Crystals of space group P3m1: band gaps

The band gaps given here for 14 crystals of space group P3m1 are computed values. They come from PBEsol+D3(BJ) calculations carried out with SIESTA. All calculations start from structures that PBEsol had already relaxed. The mean atomic mass is not a calculated result. It follows directly from the chemical formula.

```
crystal     band gap (eV)  mean atomic mass (u)
SiC                  1.88                  20.0
Al5InN6              1.59                  27.8
AlGa5N6              2.21                  38.3
InAlN2               0.76                  42.5
Ga2InN3              0.52                  49.4
Ga2InP3              1.09                  57.9
GaAlAs2              0.79                  61.6
Ga6As5N              0.00                  67.2
Ga6As5P              0.63                  68.7
Ga6SbAs5             0.00                  76.2
Ga2InAs3             0.00                  79.8
Cd4HgS5              0.73                  81.1
Zn3HgTe2S2           0.00                  89.5
ZnCdTeSe             0.26                  96.1
```

Along Ga2InN3 0.52 eV, Ga2InP3 1.09 eV, Ga2InAs3 0.00 eV, the band gap goes up at some steps and down at others. Only one element changes, moving down a single group. In this table, the band gap mostly falls as the mean atomic mass rises. A few crystals may depart from this. The trend does not hold for Cd4HgS5 and Ga6As5N. Cd4HgS5 has a higher mean atomic mass than Ga6As5N (81.1 u and 67.2 u). Its band gap of 0.73 eV is still larger than the 0.00 eV of Ga6As5N. Another exception is found for ZnCdTeSe and Ga6SbAs5. The mean atomic mass of ZnCdTeSe is higher, at 96.1 u compared with 76.2 u for Ga6SbAs5. Yet the band gap of ZnCdTeSe is larger, at 0.26 eV compared with 0.00 eV. The mean band gap is 1.34 eV for the 4 crystals that contain aluminium. It is 0.51 eV for all other crystals listed.